### Debye temperature, effective electron mass and Young's modulus of crystals that contain zinc: calculated values

I calculated the Debye temperature, effective electron mass and Young's modulus of 10 crystals that contain zinc with LDA, using SIESTA, and the values are collected below.

| crystal | structure | elastic Debye temperature (K) | electron mass (mₑ) | Young's modulus (GPa) |
|---|---|---|---|---|
| Mg2ZnHgTe3S | Pmm2 | 180.52 | 0.11 | 39 |
| ZnCd3Te2S2 | Cmm2 | 189.22 | 0.08 | 44 |
| ZnCdHgS3 | P3m1 | 195.77 | 0.08 | 44 |
| Zn2PI | P3m1 | 215.05 | 0.18 | 45 |
| MgZnSe2 | P3m1 | 238.39 | 0.13 | 49 |
| Zn2HgS3 | R3m | 254.73 | 0.11 | 67 |
| ZnGa4CdO8 | F-43m | 494.00 | 0.23 | 184 |
| MgZnSn2O6 | R3 | 506.08 | 0.22 | 190 |
| ZnAl4CdO8 | F-43m | 629.49 | 0.34 | 216 |
| Mg2ZnCdO4 | R-3m | 611.90 | 0.27 | 243 |

As a tendency, I see a higher Debye temperature in the crystals whose effective electron mass is larger. This does not hold for Mg2ZnHgTe3S and ZnCdHgS3. With 0.11 mₑ against 0.08 mₑ, Mg2ZnHgTe3S has the larger effective electron mass, yet its Debye temperature is lower: 180.52 K against 195.77 K. Zn2PI and Zn2HgS3 are a further exception: Zn2PI has the larger effective electron mass (0.18 mₑ against 0.11 mₑ), yet its Debye temperature is lower than that of Zn2HgS3 (215.05 K against 254.73 K). Averaged over the 4 crystals that contain oxygen, the effective electron mass is 0.27 mₑ, against 0.12 mₑ for the rest.